Computed shear modulus, longitudinal speed of sound, minimum optical phonon frequency and transverse speed of sound, crystals of space group Pm that contain nitrogen

For each of 18 crystals of space group Pm that contain nitrogen, the shear modulus, longitudinal speed of sound, minimum optical phonon frequency and transverse speed of sound were calculated with PET-MAD-S 1.6 using UPET and are given in the table below.

| crystal | shear modulus (GPa) | longitudinal speed of sound (km/s) | min. optical phonon at Γ (cm⁻¹) | transverse speed of sound (km/s) |
|---|---|---|---|---|
| Li2SeC2SN2 | 5 | 3.689 | 51.1 | 1.8 |
| Zr2As3S12N | 11 | 3.464 | 39.7 | 1.9 |
| In8Sb3N5 | 17 | 3.563 | 38.7 | 1.7 |
| Hf3Si3N8 | 33 | 5.732 | 59.6 | 2.2 |
| GaInAsN | 40 | 4.839 | 50.1 | 2.6 |
| Ga2In2SbN3 | 43 | 4.763 | 47.2 | 2.5 |
| Al5Ga2InAs6N2 | 48 | 5.632 | 49.0 | 3.3 |
| GaIn3N4 | 64 | 5.892 | 87.2 | 3.1 |
| Ta8CN7 | 69 | 5.104 | 54.8 | 2.4 |
| Si4GeSnN8 | 77 | 8.620 | 84.8 | 4.3 |
| ScAlGa2N4 | 85 | 7.888 | 137.1 | 4.3 |
| Si3Ge2SnN8 | 87 | 7.925 | 90.3 | 4.3 |
| ScAl2GaN4 | 89 | 8.635 | 158.2 | 4.7 |
| Hf2Ti3Mo3N8 | 118 | 6.887 | 82.6 | 3.6 |
| GaAl3N4 | 122 | 9.420 | 180.1 | 5.5 |
| Hf2TaCN2 | 144 | 5.560 | 93.8 | 3.2 |
| NbV2CN2 | 151 | 8.602 | 218.8 | 4.9 |
| NbMo3C2N2 | 180 | 7.944 | 147.4 | 4.6 |

As a rule, the transverse speed of sound is higher for the crystals whose longitudinal speed of sound is higher. Compare Hf3Si3N8 and GaInAsN. The longitudinal speed of sound is 5.732 km/s for Hf3Si3N8 and 4.839 km/s for GaInAsN, and the transverse speed of sound is 2.2 km/s for Hf3Si3N8 and 2.6 km/s for GaInAsN. The crystal with the higher longitudinal speed of sound thus has the lower transverse speed of sound, against the tendency.